### Crystals that contain indium compared by density, minimum direct gap and effective electron mass

For 10 crystals that contain indium the table gives density, minimum direct gap and effective electron mass, each value calculated at the r2SCAN level with VASP.

| crystal | density (g/cm³) | minimum direct gap (eV) | electron mass (mₑ) |
|---|---|---|---|
| AlIn6As6P (Cm) | 5.22 | 0.46 | 0.037 |
| AlGa4InAs6 (P3m1) | 5.08 | 0.54 | 0.053 |
| AlGaIn3As3P2 (Cm) | 4.85 | 0.89 | 0.072 |
| YAlIn2N4 (Pmm2) | 6.82 | 0.83 | 0.126 |
| Sc2GaInN4 (Pm) | 4.93 | 2.02 | 0.212 |
| InSb2BrO4 (P4/mmm) | 6.60 | 2.05 | 0.258 |
| Al2GaInP4 (Pm) | 3.48 | 1.84 | 0.285 |
| Al3InO6 (Pm) | 4.50 | 2.66 | 0.380 |
| Sc2Al3InN6 (Amm2) | 5.01 | 2.19 | 0.470 |
| Na2InH4O4F (P4/nmm) | 2.79 | 3.86 | 0.538 |

Na2InH4O4F comes out with the largest minimum direct gap in the table, 3.86 eV, while AlIn6As6P has the smallest, 0.46 eV. Looking across the table, a larger minimum direct gap tends to come with a larger effective electron mass. An exception is AlGaIn3As3P2: its minimum direct gap is larger than that of YAlIn2N4 (0.89 eV against 0.83 eV), yet its effective electron mass is smaller (0.072 mₑ against 0.126 mₑ). If you split the table, the 3 crystals that contain oxygen come to a mean minimum direct gap of 2.86 eV, and the rest to 1.25 eV.